# Band gaps in a set of crystals that contain caesium

Below are the band gaps of 10 crystals that contain caesium. They were calculated with PBEsol0. The program was VASP 6.6.1. Before these calculations, the structures were relaxed with another method. That method was PBE. The mean atomic mass is not a result of the calculations. It follows from the formula of each crystal.

```
crystal	band gap (eV)	mean atomic mass (u)
CsCaBr3 (cubic perovskite)	6.129	82.5
CsGeBr3 (cubic perovskite)	2.111	89.1
CsCu2Cl3 (Cmcm)	4.318	61.1
CsBiO2 (C2/c)	4.025	93.5
CsSnBr3 (cubic perovskite)	1.952	98.3
CsCu2Br3 (Cmcm)	3.683	83.3
CsCu2I3 (Cmcm)	3.752	106.8
CsPbBr3 (cubic perovskite)	3.146	116.0
Cs4SnS4 (P-43m)	3.856	86.5
CsMnF3 (cubic perovskite)	5.293	49.0
```

The band gap ranges from 1.952 eV for CsSnBr3 to 6.129 eV for CsCaBr3. In most cases, the crystal with the larger band gap has the lower mean atomic mass.

CsBiO2 and CsCu2Br3 form an exception. CsBiO2 has the larger band gap of the two, with 4.025 eV against 3.683 eV. Its mean atomic mass, however, is higher, with 93.5 u against 83.3 u. Likewise, CsCu2I3 has a larger band gap than CsGeBr3, with 3.752 eV against 2.111 eV. Despite this, the mean atomic mass of CsCu2I3 is higher than that of CsGeBr3, with 106.8 u against 89.1 u. In the series CsCu2Cl3 4.318 eV, CsCu2Br3 3.683 eV, CsCu2I3 3.752 eV, one element is replaced by the next one down its group. The band gap shows no steady trend along the series.